**Computed shear modulus, transverse speed of sound and formation energy of selected crystals of four elements**

This file covers 10 crystals of four elements. Their shear modulus, transverse speed of sound and formation energy are results of calculations with MACE-MPA-0 in MACE, not measured values.

| crystal | structure | shear modulus (GPa) | transverse speed of sound (km/s) | formation energy (eV/atom) |
|---|---|---|---|---|
| ZnCdSeO | I2_12_12_1 | 20.84 | 1.89 | −0.953 |
| ZnBeSn2As4 | I-42m | 28.32 | 2.33 | −0.185 |
| HfSi2SnO8 | P1 | 20.91 | 2.46 | −2.675 |
| Ta2SbAsO8 | P1 | 44.52 | 2.54 | −2.310 |
| Hf2Nb3C2N3 | Imm2 | 78.14 | 2.77 | −1.109 |
| LaMg2TaO6 | C2/m | 46.17 | 2.88 | −3.012 |
| ZnCr4FeS8 | F-43m | 32.42 | 2.89 | −0.641 |
| TaNbMo2As8 | Pm | 85.11 | 3.19 | −0.387 |
| TiAl2PbO6 | P4/mmm | 84.57 | 3.61 | −2.308 |
| Sc2AlGaN4 | P4/mmm | 123.56 | 5.09 | −1.176 |

Within the table, the transverse speed of sound is highest for Sc2AlGaN4, at 5.09 km/s, and lowest for ZnCdSeO, at 1.89 km/s. In general, a higher shear modulus is accompanied by a higher transverse speed of sound, with some exceptions.

The tendency does not hold for Hf2Nb3C2N3 and ZnCr4FeS8. Although the shear modulus of Hf2Nb3C2N3 is higher (78.14 GPa compared with 32.42 GPa), its transverse speed of sound, 2.77 km/s, is lower than that of ZnCr4FeS8, 2.89 km/s. The 3 crystals that contain zinc have a mean transverse speed of sound of 2.37 km/s, compared with 3.22 km/s for the others.